# Results for crystals that contain scandium, minimum direct gaps

I calculated the minimum direct gaps of 18 crystals that contain scandium with rev-vdW-DF2 in Quantum ESPRESSO 7.5. The results are in the table. The mean atomic masses are taken from the formulas and were not calculated.

| crystal | structure | mean atomic mass (u) | minimum direct gap (eV) |
|---|---|---|---|
| Sc2GeTe4 | I-4m2 | 96 | 0.257 |
| Sc4Te3S3 | Cm | 66 | 0.323 |
| Sc2SnTe4 | I-4m2 | 103 | 0.352 |
| ScGeSb3Te7 | P3m1 | 115 | 0.416 |
| Sc3AlB2N6 | Amm2 | 22 | 0.643 |
| Sc6Sn3Te11Se | Cm | 100 | 0.646 |
| ScSbSe3 | R3m | 81 | 0.866 |
| ScGeBi3S7 | P3m1 | 81 | 0.876 |
| ScB2N3 | P6_3/mcm | 18 | 1.120 |
| ScB2N3 | R-3c | 18 | 1.174 |
| ScAlSe3 | P3m1 | 62 | 1.218 |
| ScInH2F2 | R3m | 33 | 1.333 |
| ScB7N8 | Amm2 | 15 | 1.666 |
| ScB7N8 | Cmm2 | 15 | 2.309 |
| ScN | zinc blende | 29 | 2.381 |
| ScB5N6 | P-62m | 15 | 2.483 |
| ScBN2 | R3m | 21 | 2.591 |
| NaScH2F2 | R3m | 18 | 3.311 |

The minimum direct gap is largest for NaScH2F2 (3.311 eV) and smallest for Sc2GeTe4 (0.257 eV). In most cases, the crystal with the larger minimum direct gap has the lower mean atomic mass. Not every pair follows the tendency. Sc6Sn3Te11Se has a larger minimum direct gap than Sc4Te3S3 (0.646 eV against 0.323 eV), yet its mean atomic mass of 100 u is higher than the 66 u of Sc4Te3S3. The 5 crystals that contain tellurium have a mean minimum direct gap of 0.399 eV. For the others the mean is 1.690 eV. For Sc3AlB2N6 and Sc6Sn3Te11Se, the minimum direct gap hardly differs (0.643 eV, 0.646 eV), while the mean atomic mass does (22 u, 100 u).